Calculated longitudinal speed of sound, Drude plasma energy and product of resistivity and mean free path for crystals of space group Cmmm

Below are calculated values of the longitudinal speed of sound, Drude plasma energy and product of resistivity and mean free path for 11 crystals of space group Cmmm. The method throughout was PBEsol, run in VASP 6.6.1.

```
crystal   longitudinal speed of sound (km/s)  Drude plasma energy (eV)  resistivity × mean free path (×10⁻¹⁶ Ω m²)
Al3CuRu2                                6.66                     4.463                                        15.5
Nb3Cu                                   5.25                     6.024                                         8.0
TaCo2Mo                                 5.45                     6.345                                         6.0
TiCo2Mo                                 6.11                     5.604                                         6.3
AgMo3                                   5.24                     6.685                                         7.7
Ni3Pd                                   5.81                     6.771                                         4.5
ZrTi2N                                  6.91                     3.562                                        17.6
NbW3                                    5.26                     7.047                                         9.2
TaMo                                    5.07                     8.030                                         6.4
ZrTi2C                                  6.39                     3.946                                        10.9
WMo                                     5.74                     8.109                                         7.0
```

On the whole, crystals with a higher longitudinal speed of sound have a lower Drude plasma energy. The tendency is not without exceptions. Compare WMo and AgMo3. Although WMo has the higher longitudinal speed of sound (5.74 km/s, with 5.24 km/s for AgMo3), its Drude plasma energy is higher, at 8.109 eV against 6.685 eV. Ni3Pd and Nb3Cu also break the pattern. Although Ni3Pd has a higher longitudinal speed of sound than Nb3Cu (5.81 km/s and 5.25 km/s respectively), its Drude plasma energy is higher: 6.771 eV, compared with 6.024 eV. The highest longitudinal speed of sound in the table belongs to ZrTi2N (6.91 km/s), and the lowest to TaMo (5.07 km/s).